# Calculated electron affinity, ionisation energy and band gap of films that contain oxygen

Here we collect calculated values of the electron affinity, ionisation energy and band gap for 10 films that contain oxygen. Every value comes from PBE calculations run in CP2K 2026.2.

```
crystal         crystal structure                    film  electron affinity (eV)  ionisation energy (eV)  band gap (eV)
HfSi2O6(001)                    –  8 Å, Hf at the surface                     1.2                    2.57           1.33
Li2CuO2(010)                 Immm                   5.6 Å                     2.7                    4.07           1.36
Nb2O5(100)                   C2/m                  13.0 Å                     4.4                    5.82           1.46
GeO2(001)                    Pbcn                   7.3 Å                     5.4                    7.40           1.95
Li6TeO6(10-11)                R-3                   5.0 Å                     2.4                    4.94           2.56
TeO2(001)              P2_12_12_1                   8.8 Å                     4.0                    6.84           2.79
ScTaO4(001)                  P2/c                   5.2 Å                     3.8                    6.92           3.07
ZrHfO4(001)                P2_1/c                  10.7 Å                     2.9                    6.49           3.57
LaBO3(010)                 P2_1/m                  10.3 Å                     2.3                    6.34           4.00
MgSiO3(100)                  C2/m                  12.6 Å                     3.5                    7.90           4.43
```

For the band gap, the extremes are MgSiO3(100) (4.43 eV) and HfSi2O6(001) (1.33 eV), the former being the largest and the latter the smallest. There is a tendency, rather than a strict rule, for a higher ionisation energy to accompany a larger band gap. Compare GeO2(001) with LaBO3(010). The ionisation energy is 7.40 eV for GeO2(001) and 6.34 eV for LaBO3(010), so GeO2(001) has the higher ionisation energy, but its band gap is smaller: 1.95 eV against 4.00 eV.